The table below lists the birefringence and effective hole mass of 16 crystals that contain germanium, which I calculated with PBEsol in the unnamed plane-wave code.

```
crystal                birefringence, extraordinary less ordinary index  hole mass (mₑ)
ZrGeO4 (I4_1/amd)                                                  0.11            2.34
GeO2 (rutile)                                                      0.07            1.27
SiGeSn2O8 (I-4m2)                                                  0.05            2.75
GeC (R3m)                                                          0.04            0.45
Ti2SiGeO8 (I-4m2)                                                  0.02            2.01
Ti4Pd3PtGe4 (P-43m)                                                0.00            0.79
Ti4PdPt3Ge4 (P-43m)                                                0.00            0.70
Zr4PdPt3Ge4 (P-43m)                                                0.00            0.43
Ti4Pt4SiGe3 (P-43m)                                                0.00            0.67
Ti4Pt4Si3Ge (P-43m)                                                0.00            0.72
TaIrGe (half-Heusler)                                              0.00            0.65
Hf4PdPt3Ge4 (P-43m)                                                0.00            0.36
Zn4SiGe3O12 (R3)                                                  -0.02            2.37
Zn4Si3GeO12 (R3)                                                  -0.03            2.09
Mg2SiGeO6 (R3)                                                    -0.08            2.18
Mg2GeSnO6 (R3)                                                    -0.10            1.88
```

The birefringence ranges from -0.10 for Mg2GeSnO6 to 0.11 for ZrGeO4. There is no clear tendency linking birefringence and effective hole mass among these entries.